Mean nearest-neighbour distance and formation energy for a set of crystals that contain gold

For 12 crystals that contain gold, the mean nearest-neighbour distance and formation energy were calculated with PBE, using VASP, and are collected in the table below. Unlike the other columns, the mean atomic mass comes from the formula alone and was not calculated.

```
crystal	structure	mean nearest-neighbour distance (Å)	formation energy (eV/atom)	mean atomic mass (u)
AuB3O6	C2	1.4462	-1.6955	33
YAuH2O4	Pm	1.4535	-1.3776	44
Li3AuO3	P4_2/mnm	1.9532	-1.4217	38
AlAuSb4O12	P2/m	2.0295	-1.2862	50
Hf2InAuO6	P4/mmm	2.1890	-2.0409	76
MgAu2SiS4	Pmn2_1	2.2413	-0.5409	72
K2CdAu4S4	Ibam	2.5369	-0.5913	101
AuPd3	Fm-3m	2.7519	0.0009	129
In2CoAu	Cmmm	2.7652	0.0013	121
AgAu3Pd4	C2/m	2.8472	-0.0692	141
In3CuAu2Sn6	P-3m1	2.8650	-0.0439	126
AgAuPdBi	R-3m	2.9343	-0.0432	155
```

There is a general trend in the table. When the mean nearest-neighbour distance is larger, the mean atomic mass is in most cases higher as well. The trend does not hold for Li3AuO3 and YAuH2O4. Although Li3AuO3 has the larger mean nearest-neighbour distance, 1.9532 Å compared with 1.4535 Å, its mean atomic mass of 38 u is lower than that of YAuH2O4, 44 u. The mean nearest-neighbour distance ranges from 1.4462 Å for AuB3O6 to 2.9343 Å for AgAuPdBi.

Whether every crystal here can be made is not something these calculations answer, and some exist only on paper.